The following table holds the formation energy, volume per atom and elastic constant C13 of 7 crystals that contain tungsten. All values come from calculations with PBE in Quantum ESPRESSO.

```
crystal	structure	formation energy (eV/atom)	volume per atom (Å³)	C13 (GPa)
WN	WC type	-0.081	10.348	259.8
WSi2	P6_422	-0.267	13.610	141.8
Li2WGeO6	R-3	-1.986	9.813	106.4
WSiGe	I4mm	-0.100	14.554	91.8
TiAl5CoW	P4/mmm	-0.174	14.700	83.5
TiWO4	I-4m2	-2.359	11.172	45.6
WO3	P6/mmm	-2.110	15.380	31.0
```

The largest value of the elastic constant C13 belongs to WN (259.8 GPa) and the smallest to WO3 (31.0 GPa). The formation energy and the elastic constant C13 tend to move together: where the formation energy is higher, the elastic constant C13 is usually higher too. WSiGe departs from this tendency. Its formation energy is higher than that of WSi2 (−0.100 eV/atom against −0.267 eV/atom), but its elastic constant C13 is lower (91.8 GPa against 141.8 GPa). A further exception appears for TiAl5CoW and Li2WGeO6. Although TiAl5CoW has the higher formation energy, with −0.174 eV/atom against −1.986 eV/atom for Li2WGeO6, the calculation gives TiAl5CoW an elastic constant C13 of 83.5 GPa, which is lower than the 106.4 GPa of Li2WGeO6. Grouping the 3 crystals that contain oxygen gives a mean elastic constant C13 of 61.0 GPa. Outside this group the mean is 144.2 GPa.